Crystals that contain oxygen: volume per atom and electronic permittivity

We calculated the volume per atom and electronic permittivity of 10 crystals that contain oxygen with PBEsol. The calculations were run in the unnamed code. The results are in the table.

| crystal | volume per atom (Å³) | electronic relative permittivity |
|---|---|---|
| Na4WMoO8 (F-43m) | 13.448 | 2.903 |
| SrSiO3 (cubic perovskite) | 9.740 | 3.979 |
| SrCa3Nb2O9 (P-3m1) | 14.831 | 4.016 |
| ZnO2 (Pa-3) | 9.618 | 4.239 |
| Ba2SiO4 (I4/mmm) | 13.697 | 4.319 |
| LuTaO4 (P2/c) | 11.737 | 4.809 |
| LaCuO2 (R-3m) | 17.681 | 4.965 |
| CsTaO3 (cubic perovskite) | 13.710 | 6.349 |
| BaNb6O16 (Amm2) | 13.034 | 6.534 |
| NbBiO4 (P-1) | 13.482 | 6.597 |

In the table, the electronic permittivity ranges from 2.903 for Na4WMoO8 to 6.597 for NbBiO4. So NbBiO4 has the highest electronic permittivity and Na4WMoO8 the lowest electronic permittivity. For these crystals, the volume per atom does not follow the electronic permittivity in any clear way. A similar electronic permittivity does not mean a similar volume per atom. SrSiO3 and SrCa3Nb2O9 have 3.979 and 4.016 for electronic permittivity. For volume per atom they have 9.740 Å³ and 14.831 Å³.